This table contains calculated band gap and maximum atomic spin moment for 8 crystals of space group Cmcm. Method: PBEsol. Code: CP2K. Mean atomic mass: computed from the formula, independent of the calculations.

| crystal | band gap (eV) | mean atomic mass (u) | max. spin moment of an atom (μB) |
|---|---|---|---|
| Na2FeO4 | 0.602 | 24 | 1.29 |
| Rb2FeO4 | 0.980 | 42 | 1.29 |
| K2FeO4 | 0.931 | 28 | 1.29 |
| CsCuBrCl2 | 0.000 | 69 | 0.52 |
| FeNiSi | 0.000 | 48 | 1.83 |
| VCrO4 | 0.595 | 28 | 2.93 |
| Li2FeO4 | 0.191 | 19 | 1.29 |
| LaMnSi2 | 0.000 | 63 | 2.10 |

Within this set, the maximum atomic spin moment gives no useful indication of the band gap. Of the crystals listed, VCrO4 has the largest maximum atomic spin moment (2.93 μB) and CsCuBrCl2 the smallest (0.52 μB).